**Computed surface energy and mean nearest-neighbour distance for a set of films with (111) faces that contain nickel**

The table below lists the surface energy and mean nearest-neighbour distance of 7 films with (111) faces that contain nickel. All values were calculated with EAM in LAMMPS.

| crystal | crystal structure | film | surface energy (J/m²) | mean nearest-neighbour distance (Å) |
|---|---|---|---|---|
| NiAg3(111) | Cu3Au type | 4.6 Å | 1.008 | 2.655 |
| NiAu3(111) | Cu3Au type | 11.5 Å | 1.040 | 2.722 |
| Al3Ni(111) | Cu3Au type | 6.7 Å | 1.265 | 2.620 |
| Ni(111) | fcc | 16.0 Å | 1.436 | 2.484 |
| NiCu3(111) | Cu3Au type | 6.1 Å | 1.540 | 2.521 |
| Fe3Ni(111) | Cu3Au type | 8.0 Å | 1.620 | 2.446 |
| FeNi3(111) | Cu3Au type | 8.2 Å | 1.662 | 2.488 |

Broadly speaking, the surface energy decreases as the mean nearest-neighbour distance increases in this set, so that a larger mean nearest-neighbour distance generally means a lower surface energy. The tendency does not hold for every pair. Compare NiAu3(111) and NiAg3(111): NiAu3(111) has the larger mean nearest-neighbour distance (2.722 Å against 2.655 Å), while its surface energy is higher (1.040 J/m² against 1.008 J/m²). The mean nearest-neighbour distance ranges from 2.446 Å for Fe3Ni(111) to 2.722 Å for NiAu3(111).